I calculated the mean nearest-neighbour distance, minimum direct gap and density of 10 crystals of space group I4_1/amd that contain oxygen with LDA in VASP 6.6.1, and the table below lists the results. The mean atomic mass is not a result of the calculations. It follows from the formula.

| crystal | mean nearest-neighbour distance (Å) | minimum direct gap (eV) | mean atomic mass (u) | density (g/cm³) |
|---|---|---|---|---|
| HfSiO4 | 1.7006 | 5.8 | 45 | 7.146 |
| ZrSiO4 | 1.7058 | 5.1 | 31 | 4.735 |
| BiVO4 | 1.8208 | 2.3 | 54 | 6.433 |
| ZnCu2O4 | 1.8390 | 0.4 | 37 | 5.852 |
| CdCu2O4 | 1.8692 | 0.7 | 43 | 6.210 |
| Cu2HgO4 | 1.8798 | 0.7 | 56 | 7.889 |
| TiO2 | 1.9151 | 2.4 | 27 | 3.991 |
| HfO2 | 2.0343 | 4.6 | 70 | 8.633 |
| ZrO2 | 2.0541 | 4.1 | 41 | 4.883 |
| LiInO2 | 2.1521 | 2.8 | 38 | 6.062 |

Where the mean atomic mass is higher, the density is usually higher too. The rule is not strict. BiVO4 and HfSiO4 do not fit the trend: mean atomic mass 54 u against 45 u, yet density 6.433 g/cm³ against 7.146 g/cm³, so the density of BiVO4 is lower. Although the atoms of BiVO4 are heavier than those of HfSiO4, it comes out less dense, because each atom occupies 13.94 Å³ while in HfSiO4 it is 10.48 Å³. Of all rows, HfO2 shows the highest density, at 8.633 g/cm³. The lowest density belongs to TiO2, at 3.991 g/cm³.